**Calculated surface energy and work function of films with (11-20) faces**

The table lists 11 films with (11-20) faces with their surface energy and work function. We calculate all values with PBEsol in the unnamed code.

| crystal | crystal structure | film | surface energy (J/m²) | work function (eV) |
|---|---|---|---|---|
| Li4MgHg2Ge(11-20) | R3m | 6.8 Å | 0.737 | 3.81 |
| Si4GeC(11-20) | P3m1 | 5.4 Å | 0.807 | 4.64 |
| Y2Sc2Si3(11-20) | P-6m2 | 11.8 Å | 1.121 | 3.78 |
| YAl2Si2(11-20) | P-3m1 | 10.4 Å | 1.201 | 4.03 |
| Si3GeSn2C4(11-20) | R3m | 6.8 Å | 1.395 | 4.53 |
| WMoN2(11-20) | P3m1 | 4.4 Å | 1.620 | 3.71 |
| Co2NiSi6(11-20) | P-3m1 | 5.7 Å | 1.891 | 4.91 |
| ZrHf(11-20) | WC type | 9.5 Å | 1.919 | 3.20 |
| ZrHf5(11-20) | P-6m2 | 7.9 Å | 2.000 | 3.21 |
| WSi2(11-20) | P6_222 | 7.6 Å | 2.333 | 4.66 |
| V6Mo(11-20) | R-3 | 11.1 Å | 3.136 | 4.20 |

ZrHf(11-20) shows the smallest work function, 3.20 eV. Co2NiSi6(11-20) shows the largest, 4.91 eV. In this table the work function and the surface energy show no clear relation. The 6 crystals that contain silicon have a mean work function of 4.42 eV. The others have a mean of 3.63 eV. A similar work function does not mean a similar surface energy. Si4GeC(11-20) has 4.64 eV and WSi2(11-20) has 4.66 eV, but the surface energy is 0.807 J/m² for Si4GeC(11-20) and 2.333 J/m² for WSi2(11-20).